**Computed formation energy, volume per atom and density of crystals of space group Cm**

The following table summarizes calculated formation energy, volume per atom and density for 12 crystals of space group Cm. The calculations employed r2SCAN as implemented in VASP. Values of the mean atomic mass follow from the formula of each crystal and are not calculation results.

| crystal | mean atomic mass (u) | formation energy (eV/atom) | volume per atom (Å³) | density (g/cm³) |
|---|---|---|---|---|
| AlB3PN3 | 17 | -0.7584 | 9.92 | 2.77 |
| CaMgMo2N6 | 34 | -0.6711 | 13.99 | 4.04 |
| AlGa2InP3N | 49 | -0.4249 | 18.83 | 4.28 |
| YScB4N6 | 22 | -1.3283 | 8.32 | 4.34 |
| MgTiSe3 | 62 | -1.2430 | 23.02 | 4.46 |
| Ba2Sr2Si5Sn3 | 79 | -0.4298 | 28.53 | 4.59 |
| Hf2Ti2SeS7 | 63 | -1.6185 | 21.76 | 4.81 |
| Mg2Ge2Te3Se2S | 77 | -0.4411 | 26.26 | 4.85 |
| Ga4In2Sb3N3 | 76 | 0.0215 | 20.22 | 6.27 |
| PtGeSb2TeSe4 | 106 | -0.1253 | 26.04 | 6.77 |
| ZrNb2Pb3O9 | 70 | -2.3868 | 13.84 | 8.34 |
| Ta4Nb2AsPC4 | 89 | -0.2594 | 14.19 | 10.37 |

Among the crystals considered, Ba2Sr2Si5Sn3 has the largest volume per atom (28.53 Å³), while YScB4N6 has the smallest (8.32 Å³). In general, the volume per atom is larger where the mean atomic mass is higher, although the relation is not strict. One departure from the trend concerns Ta4Nb2AsPC4 and MgTiSe3: the mean atomic mass of Ta4Nb2AsPC4 is higher (89 u versus 62 u), yet its volume per atom (14.19 Å³) is smaller than that of MgTiSe3 (23.02 Å³). The 4 crystals that contain selenium have a mean volume per atom of 24.27 Å³, compared with 15.98 Å³ for the remaining entries.